## Calculated density of states near the Fermi level, surface energy and maximum atomic spin moment across films with (110) faces that contain nickel

We calculated the density of states near the Fermi level, surface energy and maximum atomic spin moment of 16 films with (110) faces that contain nickel. The method was PBEsol, and the program was VASP. The results fill the table below.

| crystal | crystal structure | film | DOS within 0.2 eV of the Fermi level (states/eV per atom) | surface energy (J/m²) | max. spin moment of an atom (μB) |
|---|---|---|---|---|---|
| Fe2CoNi2(110) | I4mm | 6.9 Å | 1.095 | 2.72 | 2.9 |
| Ni2Pt(110) | I4/mmm | 7.5 Å | 1.714 | 2.41 | 0.7 |
| Fe2NiSi(110) | F-43m | 5.9 Å | 0.827 | 2.21 | 2.8 |
| Fe2Ni(110) | I4/mmm | 3.5 Å | 1.081 | 2.69 | 2.8 |
| MnInNi2(110) | Heusler | 4.2 Å | 0.695 | 1.53 | 3.7 |
| MnFeNiPt(110) | P4mm | 7.6 Å | 0.885 | 2.28 | 4.0 |
| NiMoSi(110) | half-Heusler | 7.8 Å | 1.128 | 1.95 | 0.6 |
| CoNiPt2(110) | Pmmm | 8.6 Å | 1.214 | 2.03 | 2.0 |
| FeNi(110) | P4/mmm | 5.1 Å | 1.261 | 2.68 | 2.9 |
| Fe3CoNiPt(110) | P4mm | 3.7 Å | 0.933 | 2.49 | 2.9 |
| FeCoNi2B2(110) | Fmm2 | 7.2 Å | 0.904 | 2.86 | 2.5 |
| MnCoNiPd(110) | Pmm2 | 4.2 Å | 1.111 | 1.96 | 3.7 |
| Co2NiPd(110) | Pmmm | 6.2 Å | 1.191 | 2.05 | 1.9 |
| Fe2NiRu(110) | P4/mmm | 6.3 Å | 1.554 | 2.49 | 2.6 |
| MnCoNi2B2(110) | Fmm2 | 3.6 Å | 0.881 | 2.76 | 3.3 |
| Co3Ni(110) | P4/mmm | 6.9 Å | 1.222 | 2.86 | 1.9 |

8 crystals in the table contain iron. Their mean surface energy is 2.55 J/m². For the rest, it is 2.19 J/m². In this set, the density of states near the Fermi level does not track the surface energy. The two seem unrelated.